Listed here are 14 crystals of space group Cm with their maximum zone-centre phonon frequency without LO shift, shear modulus and Poisson's ratio. I obtained every value from PET-MAD-S 1.6 calculations run in UPET.

| crystal | max. phonon at Γ, no LO shift (cm⁻¹) | shear modulus (GPa) | Poisson's ratio |
|---|---|---|---|
| WMoP3N | 708.4 | 118.08 | 0.205 |
| WMoSbP3 | 433.5 | 110.80 | 0.203 |
| Sc3Al2InN6 | 726.2 | 80.89 | 0.295 |
| Al3Ga2AsP4 | 440.0 | 46.64 | 0.246 |
| Al6GaSbAs6 | 377.9 | 37.76 | 0.254 |
| AlGaS3 | 483.9 | 36.87 | 0.294 |
| Ga2InSb2As | 242.9 | 28.63 | 0.259 |
| Al2GaIn3Sb3As3 | 306.9 | 25.51 | 0.287 |
| In4SbAsP2 | 304.0 | 25.12 | 0.304 |
| Mg10Al3Sn | 317.1 | 24.43 | 0.276 |
| In6Sb3As2P | 291.8 | 22.84 | 0.301 |
| GaIn2BiSb2 | 201.9 | 22.30 | 0.266 |
| Mg2Hg2TeSe3 | 287.1 | 14.80 | 0.347 |
| Mg6Te5Se | 288.5 | 13.92 | 0.334 |

Sc3Al2InN6 has the highest maximum zone-centre phonon frequency without LO shift in the table, at 726.2 cm⁻¹, and GaIn2BiSb2 the lowest, at 201.9 cm⁻¹. I see a general tendency for shear modulus and maximum zone-centre phonon frequency without LO shift to increase together. Ga2InSb2As and Mg10Al3Sn go against this: Ga2InSb2As has the higher shear modulus of the two (28.63 GPa against 24.43 GPa), yet its maximum zone-centre phonon frequency without LO shift is lower (242.9 cm⁻¹ against 317.1 cm⁻¹).